**Crystals of space group R-3 compared by mean nearest-neighbour distance, basal-plane lattice thermal conductivity at 300 K and density**

For 6 crystals of space group R-3, the mean nearest-neighbour distance, basal-plane lattice thermal conductivity at 300 K and density below were computed with PET-OMat-S using UPET. The mean atomic mass is not a calculated result but follows from the formula.

| crystal | mean nearest-neighbour distance (Å) | basal-plane lattice thermal conductivity at 300 K (W/(m K)) | density (g/cm³) | mean atomic mass (u) |
|---|---|---|---|---|
| MgSnO3 | 2.0650 | 10.41 | 5.41 | 38.20 |
| CdGeO3 | 1.9797 | 6.49 | 6.52 | 46.61 |
| CdTiO3 | 1.9652 | 4.35 | 5.63 | 41.65 |
| MgSiO3 | 1.8303 | 22.28 | 3.68 | 20.08 |
| CaCdC2O6 | 1.5121 | 3.25 | 3.66 | 27.25 |
| KAlC2O6 | 1.5049 | 6.38 | 2.60 | 18.61 |

Crystals with a higher mean atomic mass mostly have a higher density as well. The trend fails for CaCdC2O6 against MgSiO3. With the higher mean atomic mass (27.25 u against 20.08 u), CaCdC2O6 has the lower density (3.66 g/cm³ against 3.68 g/cm³). The highest density belongs to CdGeO3 (6.52 g/cm³), the lowest to KAlC2O6 (2.60 g/cm³). The 3 crystals that contain cadmium have a mean density of 5.27 g/cm³, the others one of 3.90 g/cm³.